**Volume per atom, elastic constant C44 and formation energy of crystals of four elements**

The table contains 15 crystals of four elements. For each crystal it shows the volume per atom, elastic constant C44 and formation energy, calculated with PET-OMat-S in UPET.

| crystal | structure | volume per atom (Å³) | C44 (GPa) | formation energy (eV/atom) |
|---|---|---|---|---|
| Ti2AlNi2P | R3m | 14.7 | 79 | −0.668 |
| KIn2SbC | P4mm | 28.7 | 8 | 0.497 |
| MgZn2Cd3S6 | P3m1 | 23.6 | 19 | −0.809 |
| B4As2PN | P-42m | 11.2 | 158 | 0.005 |
| Ga6Sb3As2P | P3m1 | 26.3 | 29 | −0.204 |
| GaCuHg2Te4 | I-4 | 32.2 | 24 | −0.221 |
| Sc2Co3Ru3C2 | P-4m2 | 12.4 | 93 | −0.291 |
| AlW6SiC4 | P-6m2 | 12.3 | 150 | 0.101 |
| HfNbSiC | R3m | 15.0 | 31 | −0.583 |
| Cs2MoBr3Cl3 | R3m | 35.7 | 3 | −1.485 |
| Li2CrCoP2 | P-4m2 | 13.9 | 33 | −0.616 |
| Ta6VSiC4 | P-6m2 | 13.1 | 83 | −0.491 |
| MgPb2Te2Se | I4/mmm | 31.8 | 13 | −0.557 |
| HfTa2Nb2N5 | R-3m | 11.1 | 152 | −1.094 |
| Fe6GeSnC2 | P4/mmm | 10.8 | 90 | 0.002 |

When the crystals are compared by volume per atom, those with a larger volume per atom mostly have a lower elastic constant C44. The tendency does not hold for B4As2PN and Fe6GeSnC2. For B4As2PN, the volume per atom is 11.2 Å³ and the elastic constant C44 is 158 GPa. For Fe6GeSnC2, they are 10.8 Å³ and 90 GPa. So B4As2PN has the larger volume per atom but the higher elastic constant C44. The elastic constant C44 is highest for B4As2PN, at 158 GPa, and lowest for Cs2MoBr3Cl3, at 3 GPa.